# Crystals of space group Cmmm: shear modulus and maximum zone-centre phonon frequency without LO shift

Using UPET with PET-OMAD-S, we computed the shear modulus and maximum zone-centre phonon frequency without LO shift of 11 crystals of space group Cmmm. The results are listed in the table.

```
crystal	shear modulus (GPa)	max. phonon at Γ, no LO shift (cm⁻¹)
NbMo	59	234.98
ReW2O9	113	929.76
Li4BrCl3	21	410.45
ZrHf2NbN4	141	560.42
Cs2Ca2BrCl5	14	265.18
Cd2SnPbS4	26	250.44
CrW2O9	109	907.41
TiAl8CuRh2	53	450.59
VWO4	128	703.81
BiVO4	69	655.48
VGaO4	92	790.80
```

Crystals with a higher maximum zone-centre phonon frequency without LO shift tended to have a higher shear modulus as well. Li4BrCl3 and NbMo went against this. With 410.45 cm⁻¹, Li4BrCl3 had a higher maximum zone-centre phonon frequency without LO shift than NbMo, which had 234.98 cm⁻¹. Even so, the shear modulus of Li4BrCl3, 21 GPa, was lower than that of NbMo, 59 GPa. Averaged over the 3 crystals that contain tungsten, the shear modulus was 117 GPa. For the other crystals it was 59 GPa. Of all the crystals in the table, ZrHf2NbN4 had the highest shear modulus (141 GPa), and Cs2Ca2BrCl5 had the lowest shear modulus (14 GPa).

These calculations did not show whether all of these crystals can actually be made, and some of them exist only on paper.